## Films with (11-20) faces: electron affinity, minimum direct gap and ionisation energy

For 14 films with (11-20) faces, electron affinity, minimum direct gap and ionisation energy were calculated with PBE+D3, using CP2K. All geometries come from an earlier relaxation with PBE.

\begin{tabular}{lrrrrr}
\hline
crystal & crystal structure & film & electron affinity (eV) & minimum direct gap (eV) & ionisation energy (eV) \\
\hline
LaLuO3(11-20) & P3m1 & 5.6 Å & 1.356 & 2.93 & 3.955 \\
Ca2NF(11-20) & R-3m & 3.5 Å & 1.730 & 0.83 & 2.556 \\
K4ZnP2(11-20) & R-3m & 11.3 Å & 2.175 & 0.54 & 2.705 \\
LiMgH3(11-20) & R3c & 9.9 Å & 2.458 & 3.50 & 5.587 \\
CsGeBr3(11-20) & R3m & 4.0 Å & 2.787 & 2.96 & 5.748 \\
NaLiAl2S4(11-20) & P3m1 & 9.6 Å & 3.602 & 2.24 & 5.834 \\
GaInAs2(11-20) & R3m & 4.2 Å & 3.689 & 1.75 & 5.220 \\
InAlSb2(11-20) & R3m & 9.1 Å & 3.838 & 1.02 & 4.712 \\
Zn6Cd2SeS7(11-20) & – & 8 Å, Se at the surface & 3.885 & 2.25 & 6.132 \\
MgCdSe2(11-20) & P3m1 & 8.6 Å & 3.953 & 2.10 & 6.052 \\
LiGaAsI(11-20) & R3m & 6.2 Å & 4.122 & 0.90 & 5.020 \\
InN(11-20) & wurtzite & 3.6 Å & 4.410 & 1.32 & 5.507 \\
ZnAlInO4(11-20) & R3m & 6.6 Å & 4.575 & 1.78 & 6.293 \\
ZnGeO3(11-20) & R3c & 7.6 Å & 5.728 & 1.55 & 7.184 \\
\hline
\end{tabular}

Of all crystals here, ZnGeO3(11-20) has the largest electron affinity and LaLuO3(11-20) the smallest. Where the ionisation energy is higher, the electron affinity is usually larger too. Compare NaLiAl2S4(11-20) and LiGaAsI(11-20): the ionisation energy is higher for NaLiAl2S4(11-20) (5.834 eV, against 5.020 eV), but the electron affinity is smaller (3.602 eV, against 4.122 eV). With almost equal ionisation energy (5.587 eV and 5.507 eV), LiMgH3(11-20) and InN(11-20) still differ in electron affinity, at 2.458 eV and 4.410 eV.